**Effective electron mass and band gap of crystals of two elements**

This entry lists 6 crystals of two elements together with their effective electron mass and band gap, which I obtained from LDA (VWN) calculations in FLEUR. I used structures relaxed with rev-vdW-DF2 as input for these calculations.

| crystal | electron mass (mₑ) | band gap (eV) |
|---|---|---|
| LiCl (I4/mmm) | 0.52 | 5.32 |
| BN (P-6m2) | 0.81 | 4.16 |
| BN (Fmm2) | 0.47 | 3.22 |
| HgCl (I4/mmm) | 0.55 | 2.19 |
| InCl (I4/mmm) | 0.41 | 1.49 |
| BP (P-6m2) | 0.32 | 0.57 |

- In this set the band gap is smallest for BP (0.57 eV) and largest for LiCl (5.32 eV).
- On the whole, the band gap is larger where the effective electron mass is larger.
- An exception I find is BN (P-6m2), whose effective electron mass (0.81 mₑ) is larger than that of LiCl (0.52 mₑ) while its band gap (4.16 eV) is smaller than that of LiCl (5.32 eV).